**Volume per atom and density of crystals that contain molybdenum**

This table covers volume per atom and density for 11 crystals that contain molybdenum. The numbers come from calculations. They were run in VASP with PBE. The atomic mass values are not results of the calculations. They follow from the composition in the formula.

```
crystal,mean atomic mass (u),volume per atom (Å³),density (g/cm³)
W3Mo2 (P-6m2),148.68,18.09,13.65
HfMoTe6 (P-31m),130.00,29.88,7.22
CsMo4Pb (F-43m),120.65,20.78,9.64
MoSb (rock salt),108.86,21.02,8.60
SrMo2Ge2 (P4mm),84.96,27.60,5.11
Mo3H (I4/mcm),72.21,13.59,8.82
Cu5Mo (P4/nmm),68.95,12.68,9.03
NaMo (P4/mmm),59.47,18.85,5.24
Mo2F3 (P1),49.78,15.01,5.51
NaLaMnMoO6 (P-1),40.88,12.16,5.58
MoSi7 (Fm-3m),36.57,13.95,4.35
```

The mean atomic mass tends to follow the density. Crystals whose density is higher mostly have a mean atomic mass that is higher. Cu5Mo and HfMoTe6 break this trend. Cu5Mo has the higher density of the two, 9.03 g/cm³ against 7.22 g/cm³. Yet its mean atomic mass is lower: 68.95 u against 130.00 u. Density depends on two things: mean atomic mass and volume per atom. HfMoTe6 wins on mass, since its atoms are heavier. It loses on volume, at 29.88 Å³ against 12.68 Å³ for Cu5Mo. The volume wins, so HfMoTe6 is less dense. The same kind of exception appears with NaLaMnMoO6 and SrMo2Ge2. NaLaMnMoO6 has the higher density of the two. It has 5.58 g/cm³, and SrMo2Ge2 has 5.11 g/cm³. The mean atomic mass of NaLaMnMoO6 is nonetheless lower. NaLaMnMoO6 has 40.88 u, and SrMo2Ge2 has 84.96 u. SrMo2Ge2 is the less dense crystal, although its atoms are heavier. The volume per atom settles it. It is 27.60 Å³ for SrMo2Ge2 and 12.16 Å³ for NaLaMnMoO6. Density equals mean atomic mass over volume per atom. The larger volume outweighs the larger mass. Among these crystals, W3Mo2 has the highest density. MoSi7 has the lowest one.